We calculated the net spin moment per atom and density of states near the Fermi level of 6 crystals of space group P4/mmm. The method was PBE+rVV10L, and the program was VASP 6.6.1. Before these calculations, all structures had been relaxed with PBE. Unlike the other columns, the mean atomic mass is not computed. It is fixed by the composition.

```
crystal	net moment per atom (μB)	mean atomic mass (u)	DOS within 0.2 eV of the Fermi level (states/eV per atom)
GaFe6Pt	1.846	74.98	0.9
MnGa	1.248	62.33	0.5
La2AlRuO6	0.080	50.19	0.3
Sr2NbFeO6	0.374	42.00	0.3
La2AlFeO6	0.231	45.66	0.3
Sr2NbRuO6	0.119	46.52	0.2
```

The density of states near the Fermi level of GaFe6Pt is the highest in this set, at 0.9 states/eV per atom. At the other end, Sr2NbRuO6 has a density of states near the Fermi level of 0.2 states/eV per atom. Sorting by density of states near the Fermi level roughly sorts the crystals by net spin moment per atom as well. Where the density of states near the Fermi level is higher, the net spin moment per atom is usually larger. Compare La2AlRuO6 with Sr2NbRuO6. The density of states near the Fermi level is 0.3 states/eV per atom for La2AlRuO6 and 0.2 states/eV per atom for Sr2NbRuO6. The net spin moment per atom, however, is 0.080 μB for La2AlRuO6 and 0.119 μB for Sr2NbRuO6, so that of La2AlRuO6 is smaller.